Table of change in volume per atom and maximum gap near the Fermi level for point defects in crystals that contain oxygen

For each of 13 point defects in crystals that contain oxygen, the table shows the change in volume per atom and maximum gap near the Fermi level. These figures were computed with r2SCAN, using the unnamed code.

```
crystal    crystal structure                      defect  change in volume (%)  max. gap near the Fermi level (eV)
TiO2                I4_1/amd                    5.56% Pd                  0.29                                1.99
Zr3TiO8                P-43m                     6.25% N                  0.71                                3.12
K6Si2O7               P2_1/c   N-doped, cell of 30 atoms                  1.04                                1.96
AlGa2InO6                 R3  Ge-doped, cell of 40 atoms                  1.17                                3.09
InGaZnO4                 R3m  Sb-doped, cell of 28 atoms                  1.94                                1.04
ScAlIn2O6              P-6m2   F-doped, cell of 30 atoms                  2.55                                2.70
WO3                   P6/mmm                     3.7% Si                  2.74                                1.71
ZnAlGaO4                Imma  Au-doped, cell of 28 atoms                  3.16                                1.61
ZnGaNO                Pca2_1  As-doped, cell of 32 atoms                  4.65                                1.33
MgZnO2                  P3m1  La-doped, cell of 36 atoms                  4.70                                2.16
HfO2                  Pca2_1                       25% Y                  5.33                                4.62
PbTiO3                  P4mm  Sr-doped, cell of 40 atoms                  6.46                                2.30
CaWO4                 I4_1/a                      25% Ba                  7.29                                4.73
```

Knowing the change in volume per atom of a crystal here says little about its maximum gap near the Fermi level. Crystals that contain zinc, 4 in all, average 1.54 eV in maximum gap near the Fermi level, against 2.91 eV for the rest.